I ran PBEsol calculations in GPAW for 9 point defects in crystals that contain oxygen. The table gives their gap between filled and empty levels and maximum shift of a host atom.

\begin{tabular}{lrrrr}
\hline
crystal & crystal structure & defect & gap between filled and empty levels (eV) & max. shift of a host atom (Å) \\
\hline
SiGeN2O & Cm & Si-on-Ge antisite, cell of 30 atoms & 3.551 & 0.2 \\
Al3InO6 & R3 & O vacancy (4-fold site), cell of 39 atoms & 2.687 & 0.5 \\
GeSn3O8 & Cmmm & O vacancy (site 2 of 3), cell of 23 atoms & 1.634 & 0.6 \\
MgZn2O3 & R3 & O vacancy (site 4 of 4), cell of 23 atoms & 1.592 & 0.3 \\
TeO2 & P4\_12\_12 & O vacancy, cell of 23 atoms & 1.517 & 0.3 \\
ScAl2InO6 & R3 & F interstitial, cell of 41 atoms & 0.000 & 1.1 \\
TaNbO5 & Pmc2\_1 & Ta vacancy, cell of 27 atoms & 0.000 & 0.6 \\
CdAs2O6 & P-31m & As vacancy, cell of 26 atoms & 0.000 & 0.1 \\
CdSnO3 & R32 & Sn-on-Cd antisite, cell of 30 atoms & 0.000 & 0.3 \\
\hline
\end{tabular}

Knowing the gap between filled and empty levels of a crystal here tells you little about its maximum shift of a host atom.